Listed here are 13 crystals that contain oxygen together with their minimum optical phonon frequency, maximum zone-centre phonon frequency without LO shift and volume per atom, each obtained from a PET-OMAD-S calculation in UPET 0.3.1.

| crystal | min. optical phonon at Γ (cm⁻¹) | max. phonon at Γ, no LO shift (cm⁻¹) | volume per atom (Å³) |
|---|---|---|---|
| Ba2GaPO6 (Pmm2) | -493.1 | 943.5 | 13.261 |
| ZnTeO4 (F-43m) | -126.5 | 856.5 | 27.119 |
| La2WO6 (I-42m) | -96.4 | 943.0 | 16.971 |
| TiO2 (C222_1) | 16.6 | 995.5 | 24.088 |
| RbTcO4 (I4_1/a) | 46.8 | 922.9 | 18.580 |
| Ga2InCuO4 (P-6m2) | 47.6 | 713.2 | 11.847 |
| GeO2 (P4_12_12) | 66.2 | 903.1 | 14.822 |
| Li3BiO4 (Pmn2_1) | 69.7 | 632.8 | 11.929 |
| Mg2Pd3O8 (P6_3mc) | 76.1 | 661.6 | 11.073 |
| LaNbO4 (C2/c) | 82.5 | 760.0 | 13.962 |
| RuSiO4 (Cmmm) | 86.2 | 865.2 | 9.106 |
| TaNb2WO8 (Cmm2) | 98.7 | 800.7 | 11.559 |
| SnSiO4 (Cmmm) | 136.3 | 822.2 | 9.930 |

No crystal here exceeds ZnTeO4 in volume per atom, and none falls below RuSiO4, whose value of 9.106 Å³ compares with 27.119 Å³ for ZnTeO4. There is a broad tendency for the volume per atom to move opposite to the minimum optical phonon frequency, so that a higher minimum optical phonon frequency mostly comes with a smaller volume per atom. Compare RbTcO4 with Ba2GaPO6. The former has the higher minimum optical phonon frequency, 46.8 cm⁻¹ against -493.1 cm⁻¹, but its volume per atom is larger, 18.580 Å³ against 13.261 Å³. The phonon frequencies below include negative entries, which by convention mark imaginary modes and indicate that this form of the structure is not stable.